# On the distance to the site's neighbours and substitution energy of point defects in crystals that contain carbon

The table below lists the distance to the site's neighbours and substitution energy of 9 point defects in crystals that contain carbon. All values were calculated with SevenNet-l3i5 in SevenNet 0.13.0.

```
crystal,crystal structure,defect,mean distance to neighbours (Å),substitution energy (eV)
Nb3AlCN3,Pmm2,"B-doped, cell of 32 atoms",2.1728,-0.020
Ta6CN2,P-31m,"O-doped, cell of 27 atoms",2.2170,0.116
TiCrC2,R-3m,"P-doped, cell of 28 atoms",2.2480,-0.912
TiTa2C3,I4/mmm,"Nb-doped, cell of 30 atoms",2.2512,0.896
Hf8CN4,R-3m,"Zr-doped, cell of 52 atoms",2.2982,0.002
Si4SnC5,R3m,"As-doped, cell of 30 atoms",2.2999,1.405
Zr6CN3,R3,"B-doped, cell of 30 atoms",2.4002,2.262
ZnGeCS,I2_12_12_1,"Se-doped, cell of 32 atoms",2.4782,0.489
V2AlC,P6_3/mmc,"Pb-doped, cell of 32 atoms",2.8869,1.559
```

At 2.262 eV, the substitution energy of B-doped Zr6CN3 is the highest in the table. At the other end stands P-doped TiCrC2, with -0.912 eV. Where the distance to the site's neighbours is larger, the substitution energy is usually higher too. Compare Se-doped ZnGeCS with As-doped Si4SnC5. The distance to the site's neighbours is 2.4782 Å for Se-doped ZnGeCS and 2.2999 Å for As-doped Si4SnC5. The substitution energy, however, is 0.489 eV for Se-doped ZnGeCS and 1.405 eV for As-doped Si4SnC5, so it is lower for Se-doped ZnGeCS. The distance to the site's neighbours hardly separates Zr-doped Hf8CN4 (2.2982 Å) from As-doped Si4SnC5 (2.2999 Å). The substitution energy does, with 0.002 eV against 1.405 eV.